Maximum atomic spin moment, density of states near the Fermi level and degree of spin polarisation near the Fermi level of crystals that contain cobalt

For 12 crystals that contain cobalt, the maximum atomic spin moment, density of states near the Fermi level and degree of spin polarisation near the Fermi level were computed at the WC level with GPAW. The results are collected in the table. Prior to these calculations, all structures were relaxed using PBE. No calculation is required for the mean atomic mass, which is determined by the formula.

| crystal | max. spin moment of an atom (μB) | DOS within 0.2 eV of the Fermi level (states/eV per atom) | mean atomic mass (u) | degree of spin polarisation (%) |
|---|---|---|---|---|
| Co2SiGe (Pmn2_1) | 0.3 | 0.580 | 55 | 23.2 |
| InCoNi (P6_3/mmc) | 0.8 | 1.281 | 77 | 47.9 |
| Co3NiB2 (Fmm2) | 0.9 | 1.205 | 43 | 51.9 |
| Cd3CoAgPt3 (P4mm) | 1.6 | 0.795 | 136 | 56.8 |
| CoAg2Pb (Heusler) | 1.6 | 0.928 | 120 | 68.9 |
| Co2Cu4PdPt (P4mm) | 1.8 | 0.747 | 84 | 49.8 |
| CoAg (WC type) | 1.8 | 1.091 | 83 | 72.0 |
| TiFeCoCu (P4mm) | 1.9 | 0.737 | 57 | 45.1 |
| TiFeCoPt (P4mm) | 2.2 | 0.916 | 89 | 67.5 |
| FeCo (WC type) | 2.3 | 1.615 | 57 | 51.0 |
| FeCo2Ni (P4mm) | 2.6 | 0.862 | 58 | 57.1 |
| Mn2CoNi (P4/mmm) | 3.2 | 0.817 | 57 | 43.3 |

Of all entries, the maximum atomic spin moment is largest for Mn2CoNi (3.2 μB) and smallest for Co2SiGe (0.3 μB). Within this set of crystals, the degree of spin polarisation near the Fermi level shows no evident dependence on the maximum atomic spin moment. When the 4 crystals that contain iron are taken separately, their mean maximum atomic spin moment is 2.2 μB, against 1.5 μB for all others.